## Calculated minimum direct gap and maximum zone-centre phonon frequency without LO shift of crystals that contain carbon

Calculations with LDA in VASP 6.6.1 were carried out for 8 crystals that contain carbon. The table gives the resulting minimum direct gap and maximum zone-centre phonon frequency without LO shift.

| crystal | structure | minimum direct gap (eV) | max. phonon at Γ, no LO shift (cm⁻¹) |
|---|---|---|---|
| ZrC | zinc blende | 0.507 | 546.41 |
| VSbC2 | R3m | 0.863 | 731.20 |
| NbSbC2 | R3m | 1.323 | 709.18 |
| TaSbC2 | R3m | 1.592 | 739.63 |
| SiC3 | P-4m2 | 1.697 | 1062.27 |
| SiSnC2 | P3m1 | 2.097 | 852.11 |
| Si7GeC8 | P3m1 | 2.841 | 941.21 |
| SiC | zinc blende | 4.532 | 794.33 |

In general, the maximum zone-centre phonon frequency without LO shift is higher where the minimum direct gap is larger, with some exceptions. The tendency does not hold for SiC and SiC3: with 4.532 eV the minimum direct gap of SiC is larger than the 1.697 eV of SiC3, while the maximum zone-centre phonon frequency without LO shift of SiC, 794.33 cm⁻¹, is lower than that of SiC3, 1062.27 cm⁻¹.